## Mean nearest-neighbour distance and surface energy of films with (001) faces that contain bismuth

The table below lists the mean nearest-neighbour distance and surface energy of 16 films with (001) faces that contain bismuth, all calculated with PBE in VASP 6.6.1.

\begin{tabular}{lrrrr}
\hline
crystal & crystal structure & film & mean nearest-neighbour distance (Å) & surface energy (J/m²) \\
\hline
LaBi(001) & rock salt & 13.3 Å & 3.2852 & 0.452 \\
YBi(001) & rock salt & 15.8 Å & 3.1206 & 0.474 \\
LuBi(001) & rock salt & 12.5 Å & 3.0755 & 0.464 \\
NaBiSe2(001) & Fd-3m & 15.1 Å & 2.9031 & 0.221 \\
Au3Bi(001) & Pmmn & 12.3 Å & 2.8818 & 0.333 \\
PdBi2(001) & C2/m & 11.2 Å & 2.8367 & 0.383 \\
PdBiSb(001) & P-1 & 12.6 Å & 2.7835 & 0.319 \\
PtBiTe(001) & P2\_13 & 10.2 Å & 2.7336 & 0.371 \\
PtBi2(001) & Pa-3 & 3.4 Å & 2.6826 & 0.569 \\
Ni3Bi4(001) & C2/m & 16.6 Å & 2.6777 & 0.414 \\
In2Ni3Bi2(001) & C2/m & 10.4 Å & 2.6012 & 0.681 \\
AlCo2Bi(001) & P2\_1 & 5.0 Å & 2.4225 & 0.744 \\
NaBiO2(001) & C2/c & 9.6 Å & 2.1860 & 0.326 \\
ZnBi2O6(001) & P4\_2/mnm & 9.9 Å & 2.0761 & 1.393 \\
GaBiO3(001) & C2/m & 20.7 Å & 2.0530 & 0.324 \\
AlBiO3(001) & C2/m & 13.5 Å & 1.9894 & 0.387 \\
\hline
\end{tabular}

Knowing the surface energy of a crystal in this set says little about its mean nearest-neighbour distance.